**Defect formation energy and gap between filled and empty levels across point defects in crystals that contain hydrogen**

The defect formation energy and gap between filled and empty levels in this table came from r2SCAN+D3(BJ) calculations run in VASP, one for each of the 7 point defects in crystals that contain hydrogen.

```json
[
  {"crystal": "Mg2H2O3", "crystal structure": "P-3m1", "defect": "O interstitial, cell of 29 atoms", "defect formation energy (eV)": 1.71, "gap between filled and empty levels (eV)": 5.066},
  {"crystal": "H6C6Br3N", "crystal structure": "P2_1/m", "defect": "H vacancy (site 3 of 5), cell of 31 atoms", "defect formation energy (eV)": 2.70, "gap between filled and empty levels (eV)": 2.275},
  {"crystal": "CdH2O2", "crystal structure": "P-3m1", "defect": "H vacancy, cell of 29 atoms", "defect formation energy (eV)": 2.82, "gap between filled and empty levels (eV)": 0.753},
  {"crystal": "As3H5O10", "crystal structure": "P-1", "defect": "O vacancy (site 2 of 5), cell of 35 atoms", "defect formation energy (eV)": 2.85, "gap between filled and empty levels (eV)": 4.319},
  {"crystal": "LiHO", "crystal structure": "P4/nmm", "defect": "H interstitial, cell of 49 atoms", "defect formation energy (eV)": 2.91, "gap between filled and empty levels (eV)": 0.000},
  {"crystal": "ZnCdH4O4", "crystal structure": "P2/m", "defect": "O vacancy (1-fold site), cell of 29 atoms", "defect formation energy (eV)": 3.52, "gap between filled and empty levels (eV)": 3.179},
  {"crystal": "BaP2H4O4", "crystal structure": "Ccce", "defect": "O vacancy, cell of 43 atoms", "defect formation energy (eV)": 4.57, "gap between filled and empty levels (eV)": 3.989}
]
```

For gap between filled and empty levels, the range ran from 0.000 eV for the H interstitial in LiHO up to 5.066 eV for the O interstitial in Mg2H2O3. We looked for a link between gap between filled and empty levels and defect formation energy and, for these crystals, did not find a clear one.

The defect energies were for neutral defects, with atoms exchanged with the pure elements.